**Properties of crystals of space group P3m1 that contain sulfur: lattice parameter a and formation energy**

The table below gives the lattice parameter a and formation energy of 15 crystals of space group P3m1 that contain sulfur, all calculated with LDA in SIESTA.

| crystal | a (Å) | formation energy (eV/atom) |
|---|---|---|
| Hg4Te2SeS | 4.4249 | -0.1251 |
| Zn4Te2SeS | 4.0822 | -0.3954 |
| Cd4Te2SeS | 4.3741 | -0.4203 |
| Zn3CdTe2S2 | 4.0682 | -0.4326 |
| InAgS2 | 4.0637 | -0.4503 |
| BePbSeS | 3.7345 | -0.4826 |
| ZrSn2Te3SeS2 | 3.8409 | -0.5990 |
| Cd2SeS | 4.1733 | -0.6051 |
| Zn5Hg3SeS7 | 3.9070 | -0.6201 |
| W2Se3S | 3.2335 | -0.6655 |
| ZnCd2SeS2 | 4.0423 | -0.6767 |
| MgCd2SeS2 | 4.1171 | -0.9050 |
| MoSeS | 3.1972 | -0.9811 |
| Hf2MoSnS8 | 3.4959 | -1.2231 |
| Ti2SeS3 | 3.3126 | -1.4079 |

- As a rule, though not without exceptions, the crystals whose formation energy is higher also have the larger lattice parameter a.
- The tendency does not hold for BePbSeS and MgCd2SeS2. With a formation energy of -0.4826 eV/atom, BePbSeS exceeds MgCd2SeS2 (-0.9050 eV/atom), while its lattice parameter a of 3.7345 Å is smaller than the 4.1171 Å of MgCd2SeS2.
- Zn3CdTe2S2 and Cd2SeS also depart from the tendency: Zn3CdTe2S2 has the higher formation energy (-0.4326 eV/atom against -0.6051 eV/atom), yet its lattice parameter a of 4.0682 Å is smaller than the 4.1733 Å of Cd2SeS.
- Splitting the table gives a mean lattice parameter a of 4.1581 Å for the 5 crystals that contain tellurium and of 3.7277 Å for all others.
- Close agreement in formation energy between W2Se3S and ZnCd2SeS2 (-0.6655 eV/atom against -0.6767 eV/atom) is not matched in lattice parameter a, where the values are 3.2335 Å and 4.0423 Å.
- Of the crystals listed, Hg4Te2SeS has the largest lattice parameter a, at 4.4249 Å, and MoSeS the smallest, at 3.1972 Å.